The table that follows gives calculated values of ionisation energy and band gap for 12 films with (10-10) faces. All calculations were run in GPAW 26.7.0 with PBE0@PBE. The structures used here are those obtained from a preceding relaxation with PBEsol.

```
crystal,crystal structure,film,ionisation energy (eV),band gap (eV)
AlSb(10-10),wurtzite,15.0 Å,5.5,2.2
NaS(10-10),P-62m,17.6 Å,4.7,2.2
CdPbS2(10-10),R-3m,5.8 Å,5.8,2.5
GaP(10-10),wurtzite,10.0 Å,6.0,2.8
Sr2MgH6(10-10),P-3m1,9.4 Å,3.8,3.1
AlP(10-10),wurtzite,10.0 Å,6.5,3.2
CdS(10-10),wurtzite,7.2 Å,6.9,3.2
Rb2LiRhCl6(10-10),P-3m1,6.0 Å,6.7,4.2
SiC(10-10),wurtzite,"13.3 Å, H-capped",5.9,4.2
ZnS(10-10),wurtzite,13.1 Å,7.2,4.2
MgS(10-10),P6_3mc,10.4 Å,7.2,4.2
BeO(10-10),wurtzite,4.7 Å,8.6,7.8
```

Within this set, BeO(10-10) shows the highest ionisation energy and Sr2MgH6(10-10) the lowest. The table shows a general tendency for the ionisation energy to rise with the band gap, even if individual crystals depart from it. A comparison of SiC(10-10) with CdS(10-10) runs the other way. With 4.2 eV against 3.2 eV, the band gap of SiC(10-10) is larger, while its ionisation energy, 5.9 eV against 6.9 eV, is lower. A further exception is provided by Sr2MgH6(10-10) and AlSb(10-10). Although Sr2MgH6(10-10) has the larger band gap (3.1 eV against 2.2 eV), its ionisation energy is lower than that of AlSb(10-10) (3.8 eV against 5.5 eV).